Results for copper interstitials in crystals that contain silicon: defect formation energy and maximum shift of a host atom

The table lists the defect formation energy and maximum shift of a host atom of 11 copper interstitials in crystals that contain silicon, calculated with SevenNet-0 in SevenNet 0.13.0.

```
crystal    crystal structure                             defect  defect formation energy (eV)  max. shift of a host atom (Å)
SiGe5N8                  I-4  Cu interstitial, cell of 29 atoms                          4.07                          0.348
Si5GeC6                 P3m1  Cu interstitial, cell of 49 atoms                          3.59                          0.133
SiO2                  Pna2_1  Cu interstitial, cell of 25 atoms                          3.28                          0.156
Sc2TiSiO7                 Cm  Cu interstitial, cell of 34 atoms                          2.82                          0.839
Si3Ge3SnC                R3m  Cu interstitial, cell of 33 atoms                          1.41                          2.298
SiGe                   P-3m1  Cu interstitial, cell of 37 atoms                          0.76                          0.070
Si3Ge2                  C2/m  Cu interstitial, cell of 31 atoms                          0.72                          0.057
Si                   diamond  Cu interstitial, cell of 33 atoms                          0.69                          0.040
Si7Ge5                    Cm  Cu interstitial, cell of 25 atoms                          0.68                          0.059
Si7Ge3                   R3m  Cu interstitial, cell of 31 atoms                          0.66                          0.046
Si2Ge                   Imm2  Cu interstitial, cell of 31 atoms                          0.66                          0.048
```

As a tendency, the maximum shift of a host atom grows with the defect formation energy across these crystals. The tendency does not hold for the Cu interstitial in Si5GeC6 and the Cu interstitial in Si3Ge3SnC. With 3.59 eV against 1.41 eV, the Cu interstitial in Si5GeC6 leads in defect formation energy, while its maximum shift of a host atom of 0.133 Å is smaller than the 2.298 Å of the Cu interstitial in Si3Ge3SnC. A further exception is the Cu interstitial in Si, which has a higher defect formation energy than the Cu interstitial in Si2Ge (0.69 eV against 0.66 eV) but a smaller maximum shift of a host atom (0.040 Å against 0.048 Å).

Neutral defects are assumed throughout, and atoms are exchanged with the pure elements in computing their energies.